**Computed values of band gap, effective hole mass and elastic constant C33 for crystals of space group I-42m**

Listed here are the band gap, effective hole mass and elastic constant C33 of 16 crystals of space group I-42m, each value calculated with PBEsol in the unnamed code. Band gaps calculated with PBEsol are usually smaller than measured ones.

| crystal | band gap (eV) | hole mass (mₑ) | C33 (GPa) |
|---|---|---|---|
| NaMg2AlTe4 | 2.15 | 0.434 | 29.72 |
| Li2HgSiSe4 | 1.25 | 1.270 | 43.89 |
| BaNa2SiSe4 | 2.18 | 0.962 | 46.45 |
| NaZn2AlTe4 | 1.23 | 0.289 | 48.00 |
| LiAlCd2Se4 | 1.63 | 0.359 | 54.73 |
| LiMg2InS4 | 2.65 | 0.631 | 62.12 |
| Ca2AlAgS4 | 1.94 | 1.815 | 63.96 |
| Al2CuAgTe4 | 0.59 | 0.205 | 71.72 |
| MgAg2SnS4 | 0.42 | 0.269 | 74.72 |
| Mg2AlAgS4 | 2.33 | 1.796 | 76.42 |
| Mg2GaCuSe4 | 0.94 | 0.423 | 77.77 |
| Al4GeSb2Te | 0.93 | 0.185 | 81.00 |
| MgCu2SiSe4 | 0.78 | 0.312 | 82.86 |
| ZnAl2SiAs4 | 1.20 | 0.210 | 110.84 |
| Ga4SbAsP2 | 0.55 | 0.113 | 111.68 |
| Be2GaCuS4 | 2.09 | 0.545 | 140.91 |

Where the band gap is larger, the effective hole mass tends to be larger too. I note NaMg2AlTe4 and Li2HgSiSe4 as one departure from the rule. The band gap of NaMg2AlTe4 (2.15 eV) is larger than that of Li2HgSiSe4 (1.25 eV), and still its effective hole mass, 0.434 mₑ, is smaller than 1.270 mₑ. I split the table into the 5 crystals that contain sulfur and the others. The mean effective hole mass is 1.011 mₑ for the first group and 0.433 mₑ for the second. The effective hole mass ranges from 0.113 mₑ for Ga4SbAsP2 to 1.815 mₑ for Ca2AlAgS4.